# Crystals that contain aluminium, volume per atom and density from calculation

For 9 crystals that contain aluminium, volume per atom and density were computed at the rigid-ion Morse level using LAMMPS 22 Jul 2025 and are summarized in the table.

| crystal | structure | volume per atom (Å³) | density (g/cm³) |
|---|---|---|---|
| Sr3CaAl6O13 | R3m | 15.73 | 3.088 |
| BaAl2Si2O8 | P-3 | 14.32 | 3.348 |
| ScAlSi2O7 | C2 | 10.72 | 3.381 |
| LiAlSiGeO6 | C2 | 10.31 | 3.715 |
| ScAl3O6 | Cm | 9.82 | 3.752 |
| Sc3AlO6 | Cm | 11.40 | 3.757 |
| ScAl3O6 | P-3m1 | 9.54 | 3.864 |
| CrAl3O6 | R3 | 8.68 | 4.380 |
| MgZrAl2O6 | Imm2 | 9.64 | 4.575 |

The data show a general trend of volume per atom falling with increasing density. Sc3AlO6 deviates from this trend: its density (3.757 g/cm³) exceeds that of LiAlSiGeO6 (3.715 g/cm³), yet its volume per atom (11.40 Å³) is larger than that of LiAlSiGeO6 (10.31 Å³). BaAl2Si2O8 and ScAlSi2O7 have nearly equal density (3.348 g/cm³ and 3.381 g/cm³) but clearly different volume per atom (14.32 Å³ and 10.72 Å³).